Calculations with MACE 0.3.16 at the MACE-MPA-0 level supply the density and minimum optical phonon frequency of the 16 crystals that contain rubidium assembled in the table.

| crystal | density (g/cm³) | min. optical phonon at Γ (cm⁻¹) |
|---|---|---|
| RbFe2Bi2 (I4/mmm) | 8.0 | 38.80 |
| RbAu3O2 (P-3m1) | 7.1 | 36.68 |
| RbPb2IO6 (Fm-3m) | 6.9 | -233.58 |
| RbCaHfNbO6 (F-43m) | 5.9 | -171.33 |
| RbKSb2O6 (P4/mmm) | 5.8 | 121.74 |
| RbSrLaTeO6 (F-43m) | 5.6 | -122.49 |
| RbHgSe (Cmcm) | 5.5 | -90.92 |
| RbScNb2O6 (I-42m) | 5.4 | -205.05 |
| RbNbNCl (P-6m2) | 5.2 | -156.81 |
| RbScTi2O6 (I-42m) | 4.6 | -219.61 |
| RbVCuN2 (P-4m2) | 4.5 | 37.31 |
| CsRbAgAuCl6 (F-43m) | 4.4 | -133.73 |
| RbYTiO4 (I4mm) | 4.2 | -125.69 |
| Rb5ICl4 (P4/mmm) | 2.9 | -56.25 |
| RbNaSe (Cmcm) | 2.9 | -51.26 |
| RbCaScN2 (P-4m2) | 2.8 | -58.26 |

RbCaScN2 has the lowest density in the table, 2.8 g/cm³, whereas that of RbFe2Bi2, 8.0 g/cm³, is the highest. No consistent connection between the density and the minimum optical phonon frequency emerges from these data.

It is worth keeping in mind when reading the phonon table that a negative frequency represents an imaginary one, and that such a mode means the structure cannot be stable in this arrangement.